Survey of refractive index at 193 nm, extinction coefficient at 589 nm and refractive index at 589 nm across crystals of space group P3m1

The refractive index at 193 nm, extinction coefficient at 589 nm and refractive index at 589 nm tabulated here were calculated for 6 crystals of space group P3m1. The calculations used PBEsol and were run in GPAW 26.7.0. The mean atomic mass listed here requires no calculation beyond averaging the atomic masses in the formula.

```
crystal     refractive index at 193 nm  mean atomic mass (u)  extinction coefficient at 589 nm  refractive index at 589 nm
SiC                              4.006                 20.05                              0.00                        2.83
Ba3AsPS8                         2.105                 59.57                              0.11                        2.78
Mg5HgSe2S4                       2.201                 50.69                              0.16                        2.44
Mg2ZnAs2                         0.892                 52.77                              1.04                        4.71
Mg4ZnHgAs4                       0.870                 66.29                              1.56                        4.59
Mg2HgAs2                         0.828                 79.81                              2.08                        4.68
```

The highest extinction coefficient at 589 nm in the table belongs to Mg2HgAs2 (2.08). The lowest extinction coefficient at 589 nm belongs to SiC (0.00). As a rule, though not without exceptions, the crystals with a higher refractive index at 193 nm are those with a lower extinction coefficient at 589 nm. Mg5HgSe2S4 and Ba3AsPS8 illustrate an exception: the refractive index at 193 nm of Mg5HgSe2S4 (2.201) is higher than that of Ba3AsPS8 (2.105), but the extinction coefficient at 589 nm of Mg5HgSe2S4 (0.16) is higher than that of Ba3AsPS8 (0.11). Among the crystals that contain mercury, 3 in all, the mean extinction coefficient at 589 nm comes to 1.27, whereas the other entries give a mean of 0.38.